Table of calculated formation energy, effective hole mass and mean nearest-neighbour distance: crystals that contain oxygen

Listed below are the formation energy, effective hole mass and mean nearest-neighbour distance of 10 crystals that contain oxygen, as calculated with r2SCAN+rVV10 in the unnamed code.

```
crystal	structure	formation energy (eV/atom)	hole mass (mₑ)	mean nearest-neighbour distance (Å)
Cs2Sn2O3	R-3m	-1.62	0.238	2.3735
AgAu3O2	R-3m	-0.04	0.355	2.0557
ZrTiPb2O6	I4/m	-2.67	0.663	2.1129
YAlO3	cubic perovskite	-3.60	0.750	1.9888
MgCdPb2O4	I4mm	-1.42	1.097	2.1745
Mg4Zn3O7	C2/m	-2.41	1.417	2.0935
Ge3Sn5O8	Imm2	-1.31	1.620	2.1063
SrMnWO6	P312	-2.59	1.828	1.9637
LiMoBiO6	Imma	-1.53	3.016	1.9976
Na4WMoO8	F-43m	-2.31	6.972	1.9435
```

Values of the effective hole mass range from 0.238 mₑ for Cs2Sn2O3 to 6.972 mₑ for Na4WMoO8. An inverse relation between mean nearest-neighbour distance and effective hole mass is seen: the crystals with a larger mean nearest-neighbour distance mostly show a smaller effective hole mass. One deviation is seen for MgCdPb2O4 compared with AgAu3O2: the mean nearest-neighbour distance is larger for MgCdPb2O4 (2.1745 Å) than for AgAu3O2 (2.0557 Å), whereas the effective hole mass of MgCdPb2O4 (1.097 mₑ) is larger than that of AgAu3O2 (0.355 mₑ).